The data set covers 19 crystals of space group I4/mmm. For each of them the table gives the bulk modulus, maximum zone-centre phonon frequency without LO shift, Poisson's ratio and Debye temperature, calculated with SevenNet-l3i5 in SevenNet.

```
crystal	bulk modulus (GPa)	max. phonon at Γ, no LO shift (cm⁻¹)	Poisson's ratio	elastic Debye temperature (K)
Na2BeO2	47.56	1479.10	0.294	452
Zr2N2O	142.06	726.89	0.396	356
Ti3C2N	249.49	689.23	0.227	882
Sc4GaN5	198.49	643.06	0.238	762
Hf3C2N	254.82	620.28	0.246	498
Zr4TaC5	238.48	588.24	0.233	626
Zr3C2N	235.66	570.59	0.251	647
ZrW2Si2	168.53	467.23	0.360	298
Ce2CuO4	125.60	466.25	0.349	341
La2ScO2	34.12	441.74	0.277	225
Cd4CF4	81.47	427.01	0.383	239
K2CaF4	36.43	413.58	0.263	361
Ni2RuSi6	172.01	384.85	0.427	318
Al2Co2Pt	189.56	341.37	0.359	354
Ni3Os	331.12	308.07	0.360	414
Sr4Sb2O	37.63	288.47	0.289	210
Ni4Ir5	248.21	246.24	0.316	351
Mg2Bi	41.28	220.47	0.399	145
Ag3W	132.91	174.78	0.373	226
```

The bulk modulus is highest for Ni3Os, at 331.12 GPa, and lowest for La2ScO2, at 34.12 GPa. As a rule, the Debye temperature is higher where the bulk modulus is higher, though not in every case. This does not hold for ZrW2Si2 and K2CaF4: ZrW2Si2 has the higher bulk modulus of the two, 168.53 GPa against 36.43 GPa, and still the lower Debye temperature, 298 K against 361 K. Averaged over the 3 crystals that contain nickel, the bulk modulus is 250.45 GPa. For the rest it is 138.38 GPa. In the series Ti3C2N 249.49 GPa, Zr3C2N 235.66 GPa, Hf3C2N 254.82 GPa, only one element changes, moving down a group of the periodic table, but the bulk modulus neither rises nor falls all the way. Ti3C2N and Ni4Ir5 have nearly the same bulk modulus (249.49 GPa and 248.21 GPa), but clearly different Debye temperature: 882 K against 351 K.